The table collects the calculated lattice parameter a and density of 8 crystals of space group Imm2 that contain selenium, obtained with HSE06 as implemented in the unnamed code. The mean atomic mass is not a result of the calculations but follows directly from the chemical formula.

<table>
<tr><th>crystal</th><th>mean atomic mass (u)</th><th>a (Å)</th><th>density (g/cm³)</th></tr>
<tr><td>MgSn2Pb2Se5</td><td>107.1</td><td>4.20</td><td>6.6</td></tr>
<tr><td>Zn3Hg2Se5</td><td>99.2</td><td>4.15</td><td>6.5</td></tr>
<tr><td>Cd4HgTe4Se</td><td>124.0</td><td>4.59</td><td>6.0</td></tr>
<tr><td>Cu2GeSe3</td><td>72.8</td><td>3.96</td><td>5.5</td></tr>
<tr><td>Zn4CdTe4Se</td><td>96.3</td><td>4.35</td><td>5.5</td></tr>
<tr><td>Zn4CdTeSe4</td><td>81.7</td><td>4.14</td><td>5.4</td></tr>
<tr><td>Zn4BeTe2Se3</td><td>76.3</td><td>4.07</td><td>5.3</td></tr>
<tr><td>ScGa2InSe6</td><td>77.3</td><td>4.02</td><td>5.1</td></tr>
</table>

In most cases, the lattice parameter a is larger where the mean atomic mass is higher. An exception to this tendency is provided by MgSn2Pb2Se5 and Zn4CdTe4Se: MgSn2Pb2Se5 has the higher mean atomic mass of the two (107.1 u against 96.3 u), yet its lattice parameter a (4.20 Å) is smaller than that of Zn4CdTe4Se (4.35 Å). The lattice parameter a is largest for Cd4HgTe4Se (4.59 Å) and smallest for Cu2GeSe3 (3.96 Å). The 3 crystals that contain cadmium have a mean lattice parameter a of 4.36 Å, compared with 4.08 Å for the remaining crystals.